Listed below are 8 crystals that contain silicon with their volume per atom and density. All values were calculated with PBE+D4, using VASP 6.6.1.

| crystal | structure | volume per atom (Å³) | density (g/cm³) |
|---|---|---|---|
| TiSi2 | Fddd | 13.7 | 4.19 |
| TaSi2 | P6_222 | 14.3 | 9.16 |
| SrAuSi3 | I4mm | 19.1 | 6.43 |
| SiO2 | I4_122 | 14.8 | 2.25 |
| Ni2Si | Pnma | 10.7 | 7.55 |
| LaIrSi3 | I4mm | 17.7 | 7.80 |
| SiO2 | P4_32_12 | 13.5 | 2.46 |
| MoSi2 | I4/mmm | 13.2 | 6.38 |

The volume per atom and the density show no obvious connection here. Density is mean atomic mass over volume per atom. Taking the mass in u and the volume in Å³, the quotient times 1.6605 is the density in g/cm³. The density ranges from 2.25 g/cm³ for SiO2 (I4_122) to 9.16 g/cm³ for TaSi2.